## Computed density of states near the Fermi level and work function for a set of films that contain carbon

The table holds density of states near the Fermi level and work function for 15 films that contain carbon. The values come from PBEsol calculations run in SIESTA 5.4.2. The crystal structures were relaxed beforehand with PBE.

| crystal | crystal structure | film | DOS within 0.2 eV of the Fermi level (states/eV per atom) | work function (eV) |
|---|---|---|---|---|
| Re2C(10-10) | P6_3/mmc | 5.0 Å | 0.66 | 4.656 |
| MoC(11-20) | WC type | 8.7 Å | 0.47 | 4.114 |
| Nb2CN(100) | Imm2 | 4.5 Å | 0.73 | 3.602 |
| Hf5C2N3(100) | R-3m | 5.6 Å | 0.55 | 4.632 |
| Ta3CN2(010) | Ama2 | 4.5 Å | 0.89 | 4.358 |
| MoSiC2(11-20) | R3m | 4.7 Å | 0.42 | 4.528 |
| SnGeSiC(11-20) | R3m | 9.4 Å | 0.33 | 4.478 |
| ScTaC2(11-20) | R-3m | 6.4 Å | 0.19 | 3.245 |
| TiVBC(110) | – | 8 Å, Ti at the surface | 0.33 | 4.596 |
| Nb6C5(110) | C2/m | 4.5 Å | 0.73 | 2.856 |
| TiNbC2(10-10) | R-3m | 5.4 Å | 0.59 | 3.868 |
| NbVC2(10-10) | R-3m | 5.3 Å | 0.50 | 3.970 |
| Ti3NbAl2C2(11-20) | P3m1 | 7.7 Å | 0.68 | 2.950 |
| Mo2C(010) | Pbcn | 9.1 Å | 0.71 | 3.885 |
| HfTiC2(010) | Pmmn | 4.5 Å | 0.16 | 3.397 |

Density of states near the Fermi level does not follow work function in any clear way across these crystals. Work function ranges from 2.856 eV for Nb6C5(110) to 4.656 eV for Re2C(10-10). The mean work function is 3.449 eV among the 5 crystals that contain niobium and 4.189 eV among the rest.